## Outward shift of the neighbours and defect formation energy of titanium vacancies from calculation

Listed below are 9 titanium vacancies with their outward shift of the neighbours and defect formation energy, all calculated with SevenNet-0 in SevenNet 0.13.0.

```
crystal     crystal structure                                      defect  mean outward shift of neighbours (Å)  defect formation energy (eV)
ZrTi3O8                  C222  Ti vacancy (site 1 of 2), cell of 35 atoms                                  0.34                          12.7
TiIrO4                   Cmmm                Ti vacancy, cell of 23 atoms                                  0.15                           9.1
Zr3HfTi2N6              P-3m1                Ti vacancy, cell of 47 atoms                                  0.12                           3.6
TiSb2                  I4/mcm                Ti vacancy, cell of 23 atoms                                  0.09                           1.7
Ti2GeC               P6_3/mmc                Ti vacancy, cell of 31 atoms                                  0.09                           4.0
Hf2TiC3                 P-3m1                Ti vacancy, cell of 23 atoms                                  0.07                           7.8
TiBe12                 I4/mmm                Ti vacancy, cell of 51 atoms                                  0.02                           1.3
TiSi2                    Fddd                Ti vacancy, cell of 35 atoms                                 −0.04                           1.1
ZrTiSi4                  Amm2                Ti vacancy, cell of 29 atoms                                 −0.07                           2.9
```

Across the table, outward shift of the neighbours mostly increases along with defect formation energy, so a higher defect formation energy tends to mean a larger outward shift of the neighbours. Consider the Ti vacancy in Hf2TiC3 and the Ti vacancy in Zr3HfTi2N6. Although the defect formation energy of the Ti vacancy in Hf2TiC3 is higher (7.8 eV against 3.6 eV), its outward shift of the neighbours is smaller: 0.07 Å against 0.12 Å. The comparison of the Ti vacancy in ZrTiSi4 with the Ti vacancy in TiBe12 runs against the tendency too: defect formation energy is 2.9 eV for the Ti vacancy in ZrTiSi4 and 1.3 eV for the Ti vacancy in TiBe12, so the Ti vacancy in ZrTiSi4 has the higher defect formation energy, but outward shift of the neighbours is −0.07 Å for the Ti vacancy in ZrTiSi4 and 0.02 Å for the Ti vacancy in TiBe12, which makes it smaller for the Ti vacancy in ZrTiSi4. Values of defect formation energy range from 1.1 eV for the Ti vacancy in TiSi2 up to 12.7 eV for the Ti vacancy in ZrTi3O8. Each defect is neutral, and its energy assumes atoms exchanged with the pure elements.